Below are the mean nearest-neighbour distance and surface energy of 7 films that contain copper. None of these numbers comes from experiment. They were all calculated in MACE 0.3.16 at the MACE-MPA-0 level.

| crystal | crystal structure | film | mean nearest-neighbour distance (Å) | surface energy (J/m²) |
|---|---|---|---|---|
| Al4Ni5Cu(101) | P4/mmm | 11.3 Å | 2.448 | 2.33 |
| AlCu5(001) | P2/m | 19.0 Å | 2.552 | 1.31 |
| AlCuAg(11-20) | P3m1 | 7.0 Å | 2.551 | 0.96 |
| CoCu3(001) | C2/c | 3.5 Å | 2.397 | 1.61 |
| AlCu2Au(110) | Pmmm | 8.8 Å | 2.601 | 0.83 |
| CoCu(10-10) | P-3m1 | 4.3 Å | 2.433 | 1.78 |
| Al2CuPt(100) | P2_1 | 9.5 Å | 2.492 | 1.53 |

- Now compare mean nearest-neighbour distance and surface energy. Crystals with a larger mean nearest-neighbour distance mostly have a lower surface energy. This is a tendency, not a strict rule.
- Here is a case that breaks the rule. Al4Ni5Cu(101) has a mean nearest-neighbour distance of 2.448 Å, CoCu3(001) one of 2.397 Å. So the mean nearest-neighbour distance is larger for Al4Ni5Cu(101). Its surface energy is 2.33 J/m², though, and that is higher than 1.61 J/m² for CoCu3(001).
- Start with the extremes. AlCu2Au(110) has the largest mean nearest-neighbour distance in the table, at 2.601 Å. CoCu3(001) has the smallest, at 2.397 Å.